# Crystals that contain lead: calculated transverse speed of sound, density and longitudinal speed of sound

The table below gives the transverse speed of sound, density and longitudinal speed of sound for 8 crystals that contain lead. All values were obtained from SevenNet-0 calculations carried out in SevenNet 0.13.0.

```
crystal       structure  transverse speed of sound (km/s)  density (g/cm³)  longitudinal speed of sound (km/s)
Ba2SnPbO6        P4/mmm                             3.056            7.405                               5.257
La2ZrPbO6           R-3                             2.444            6.641                               4.630
SrRu2PbO6        P4/mmm                             2.253            7.745                               5.183
La2Cu2PbO6       I4/mmm                             2.150            7.731                               4.770
Si5Sn2Pb          P-42m                             1.917            4.578                               4.166
SnPb3S4           Pm-3m                             1.808            6.798                               3.422
Cd2Pb3Te2Se3       C2/m                             1.546            7.500                               2.905
CdPbSeS             R3m                             1.539            7.095                               3.353
```

A higher longitudinal speed of sound is, for most of the crystals, accompanied by a higher transverse speed of sound. For SrRu2PbO6 and La2ZrPbO6 the trend is reversed: SrRu2PbO6 has the higher longitudinal speed of sound of the two (5.183 km/s against 4.630 km/s), while its transverse speed of sound is lower (2.253 km/s against 2.444 km/s). A comparison of Ba2SnPbO6 and SrRu2PbO6 reveals a clear difference in transverse speed of sound (3.056 km/s and 2.253 km/s) despite nearly equal values of the longitudinal speed of sound (5.257 km/s and 5.183 km/s). Values of the transverse speed of sound span the interval between 1.539 km/s, found for CdPbSeS, and 3.056 km/s, found for Ba2SnPbO6. The 4 crystals that contain oxygen have a mean transverse speed of sound of 2.476 km/s, compared with 1.703 km/s for the remaining crystals.